The table lists the band gaps of 6 crystals of space group P4/nmm, calculated with LDA+SOC in FLEUR MaX-R8.1. Structural relaxation was performed with PBEsol before the property calculations. The mean atomic mass column is obtained from composition alone, not from the calculations.

```json
[
  {"crystal": "NaAlGe", "mean atomic mass (u)": 40.9, "band gap (eV)": 0.00},
  {"crystal": "NaAlGa", "mean atomic mass (u)": 39.9, "band gap (eV)": 0.00},
  {"crystal": "BaIF", "mean atomic mass (u)": 94.4, "band gap (eV)": 3.34},
  {"crystal": "BaBrF", "mean atomic mass (u)": 78.7, "band gap (eV)": 4.38},
  {"crystal": "NaAlSi", "mean atomic mass (u)": 26.0, "band gap (eV)": 0.00},
  {"crystal": "BaClF", "mean atomic mass (u)": 63.9, "band gap (eV)": 5.05}
]
```

The homologous series BaClF 5.05 eV, BaBrF 4.38 eV, BaIF 3.34 eV shows a monotonic decrease of band gap. In most cases the band gap is larger where the mean atomic mass is higher. BaIF deviates from this trend: its mean atomic mass (94.4 u) exceeds that of BaClF (63.9 u), yet its band gap (3.34 eV) is smaller than that of BaClF (5.05 eV). The 3 crystals that contain sodium have a mean band gap of 0.00 eV, against 4.26 eV for the remainder.